### Point defects in crystals that contain oxygen and their calculated maximum gap near the Fermi level, distance to the site's neighbours and change in volume per atom

All maximum gap near the Fermi level, distance to the site's neighbours and change in volume per atom values for the 16 point defects in crystals that contain oxygen below were calculated in the unnamed code at the rVV10 level.

| crystal | crystal structure | defect | max. gap near the Fermi level (eV) | mean distance to neighbours (Å) | change in volume (%) |
|---|---|---|---|---|---|
| GeSnO2 | P4/nmm | N-doped, cell of 32 atoms | 0.86 | 2.053 | −1.0 |
| CrO3 | Ama2 | F-doped, cell of 32 atoms | 1.50 | 1.894 | 0.0 |
| MoO3 | Pnma | 25% Zr | 0.68 | 2.041 | 0.0 |
| SnPb3O4 | I4mm | Cu-doped, cell of 32 atoms | 0.73 | 1.973 | −0.8 |
| LiAlO2 | P4_12_12 | Zn-doped, cell of 32 atoms | 3.65 | 2.138 | 3.4 |
| NiO2 | CdI2 type | Pd-doped, cell of 54 atoms | 0.69 | 2.007 | 1.0 |
| MnFeH4O4 | P2/m | Ga-doped, cell of 40 atoms | 0.33 | 2.037 | −1.0 |
| WMo3O12 | Pm | 4.17% N | 0.57 | 1.821 | 0.5 |
| CuSiO3 | Pmma | 25% Al | 1.62 | 1.771 | −1.0 |
| Bi2S2O | Cmme | P-doped, cell of 30 atoms | 0.54 | 2.869 | −0.2 |
| SrBi2O4 | C2/m | 12.5% S | 2.21 | 2.539 | 11.7 |
| PbSeO3 | P2_1/m | Au-doped, cell of 30 atoms | 1.72 | 2.832 | 0.3 |
| BiSbAs2O8 | Pm | Si-doped, cell of 36 atoms | 2.83 | 1.650 | −1.9 |
| PbO | P6_3mc | Sb-doped, cell of 32 atoms | 1.29 | 2.125 | −1.0 |
| HgO | Pnma | 12.5% Bi | 0.69 | 2.295 | −2.1 |
| WMoO6 | Pm | V-doped, cell of 32 atoms | 1.07 | 1.861 | −0.6 |

The change in volume per atom and the maximum gap near the Fermi level show no clear relation to each other in this table.